For this report, 8 films with (001) faces were studied. Their mean nearest-neighbour distance and work function, as calculated with PBEsol in Quantum ESPRESSO, are shown in the table.

| crystal | crystal structure | film | mean nearest-neighbour distance (Å) | work function (eV) |
|---|---|---|---|---|
| HfTaC2(001) | – | 9 Å, Hf at the surface | 2.203 | 3.42 |
| PdSe2(001) | Pa-3 | 6.3 Å | 2.463 | 5.04 |
| Al3Ru2(001) | I4/mmm | 21.4 Å | 2.524 | 3.32 |
| S(001) | Pm-3m | 5.1 Å | 2.539 | 5.52 |
| TaSi2(001) | – | 8 Å, Si at the surface | 2.542 | 4.20 |
| ZrGe2(001) | Cmcm | 7.5 Å | 2.620 | 4.21 |
| Zn(001) | fcc | 9.6 Å | 2.703 | 4.54 |
| Ti(001) | fcc | 10.3 Å | 2.771 | 4.11 |

The largest mean nearest-neighbour distance is found for Ti(001) and the smallest for HfTaC2(001), with values of 2.771 Å and 2.203 Å. Comparing the work function with the mean nearest-neighbour distance does not show a clear pattern in this table.